All values in the table are calculated results: the ionisation energy, minimum direct gap and electron affinity of 17 films with (11-20) faces, obtained with r2SCAN in VASP. All crystal structures come from an earlier relaxation with PBE.

```
crystal          crystal structure             film  ionisation energy (eV)  minimum direct gap (eV)  electron affinity (eV)
BaSnF6(11-20)                  R-3           11.4 Å                    9.72                    5.788                   3.933
SrSb2O6(11-20)               P-31m           10.7 Å                    7.48                    2.447                   5.034
LiTaO3(11-20)                  R3c            5.2 Å                    6.63                    4.289                   2.354
CdS(11-20)                wurtzite           10.5 Å                    6.34                    2.111                   4.227
Zn4CdSe5(11-20)                R3m            4.1 Å                    6.11                    2.652                   3.457
Cd2TeSe(11-20)                P3m1            4.5 Å                    5.98                    2.522                   3.459
AlGa2As3(11-20)               P3m1            4.1 Å                    5.62                    2.094                   3.618
AlB2P3(11-20)                 P3m1            6.8 Å                    5.60                    1.052                   4.644
Al2CO(11-20)                 P-6m2            6.9 Å                    5.38                    2.872                   2.741
Al3GaPN3(11-20)               P3m1            5.0 Å                    5.32                    1.669                   3.846
Si3Sn(11-20)                   R3m  4.1 Å, H-capped                    5.25                    2.271                   2.977
GaAlSb2(11-20)                 R3m            6.6 Å                    4.97                    0.516                   4.704
Sb(11-20)                     R-3m            6.6 Å                    4.84                    0.445                   4.434
ScAlN2(11-20)                 P3m1           10.0 Å                    4.40                    2.630                   1.806
SrCuP(11-20)              P6_3/mmc            6.2 Å                    3.80                    0.647                   3.172
HfSiC2(11-20)                  R3m            9.9 Å                    3.79                    1.134                   2.797
Sc3AlN4(11-20)                R-3m            7.8 Å                    3.48                    0.577                   2.902
```

Most of the time, the crystals whose ionisation energy is higher are also the ones whose minimum direct gap is larger. This does not hold for AlB2P3(11-20) and ScAlN2(11-20), though: the ionisation energy of AlB2P3(11-20) is higher (5.60 eV compared with 4.40 eV), yet its minimum direct gap is smaller than that of ScAlN2(11-20) (1.052 eV compared with 2.630 eV). For the 3 crystals in the table that contain oxygen, the mean minimum direct gap comes to 3.203 eV. For all the others it is 1.865 eV.